**Bismuth-doped crystals that contain nitrogen and their calculated substitution energy, density of states near the Fermi level and distance to the site's neighbours**

For each of 8 bismuth-doped crystals that contain nitrogen, the workflow calculated the substitution energy, density of states near the Fermi level and distance to the site's neighbours with PBEsol, using Quantum ESPRESSO. The results are collected in the following table.

```
crystal,crystal structure,defect,substitution energy (eV),DOS within 0.4 eV of the Fermi level (states/eV per atom),mean distance to neighbours (Å)
TiWN2,P-6m2,"Bi-doped, cell of 36 atoms",7.263,0.350,2.36
ZrHfTiN3,P3m1,"Bi-doped, cell of 24 atoms",8.089,0.354,2.34
TaWMoN3,P3m1,"Bi-doped, cell of 24 atoms",6.449,0.468,2.46
TiMoN2,P-6m2,"Bi-doped, cell of 36 atoms",7.343,0.435,2.37
HfTiCN,I-4m2,"Bi-doped, cell of 32 atoms",7.526,0.266,2.39
TaW2MoN4,P-3m1,"Bi-doped, cell of 32 atoms",6.682,0.428,2.47
Hf2Nb2CN3,Pm,"Bi-doped, cell of 32 atoms",6.600,0.266,2.38
Zr2TaNbN4,Pmm2,"Bi-doped, cell of 32 atoms",6.454,0.340,2.40
```

Looking at the substitution energy column, Bi-doped ZrHfTiN3 stands at the top with 8.089 eV, whereas Bi-doped TaWMoN3, at 6.449 eV, has the lowest substitution energy of the table. For most pairs of crystals in the table, the one whose substitution energy is higher has the smaller distance to the site's neighbours. A counterexample appears with Bi-doped HfTiCN and Bi-doped TiWN2: with 7.526 eV against 7.263 eV, Bi-doped HfTiCN has the higher substitution energy, and still its distance to the site's neighbours is larger, at 2.39 Å compared with 2.36 Å. If the crystals that contain titanium are taken separately, their 4 values of substitution energy average 7.555 eV, whereas the others average 6.546 eV. The workflow considers neutral defects only, with energies for atoms taken from or given to the pure elements.